**Crystals of three elements: minimum optical phonon frequency, bulk modulus and mean nearest-neighbour distance**

What follows is a table of 9 crystals of three elements. The minimum optical phonon frequency, bulk modulus and mean nearest-neighbour distance in it were calculated at the SevenNet-0 level with SevenNet 0.13.0. Unlike the other columns, the mean atomic mass is simply worked out from the formula.

| crystal | structure | min. optical phonon at Γ (cm⁻¹) | mean atomic mass (u) | bulk modulus (GPa) | mean nearest-neighbour distance (Å) |
|---|---|---|---|---|---|
| Hf2GeN4 | R3m | 41 | 69.4 | 196 | 2.017 |
| AlGaS3 | C2/m | 32 | 38.6 | 73 | 2.321 |
| TiMoSi | P-62m | 100 | 57.3 | 168 | 2.571 |
| Sc6InN7 | C2/m | 129 | 34.5 | 189 | 2.243 |
| HfWC | P3m1 | 110 | 124.8 | 249 | 2.196 |
| Mg4CuS5 | I4/mmm | -48 | 32.1 | 69 | 2.538 |
| Lu2Zr2O7 | Fd-3m | -35 | 58.6 | 174 | 2.144 |
| Fe4Ni3Pt | C2/m | 80 | 74.3 | 145 | 2.452 |
| Cu3Ag3Sn2 | Pm | 45 | 94.0 | 91 | 2.782 |

Looking down the columns, crystals with a larger mean nearest-neighbour distance usually show a lower bulk modulus. TiMoSi and AlGaS3 go against the trend. The mean nearest-neighbour distance is larger for TiMoSi (2.571 Å versus 2.321 Å), but the bulk modulus of TiMoSi (168 GPa) is higher than that of AlGaS3 (73 GPa). Likewise, Cu3Ag3Sn2 does not follow the pattern when compared with Mg4CuS5. Its mean nearest-neighbour distance is larger, at 2.782 Å against 2.538 Å, while its bulk modulus, at 91 GPa, is higher than that of Mg4CuS5, which is 69 GPa. A quick word on the table: negative phonon frequencies are really imaginary frequencies, written with a minus sign by convention. Any such mode means that the structure isn't stable in this form.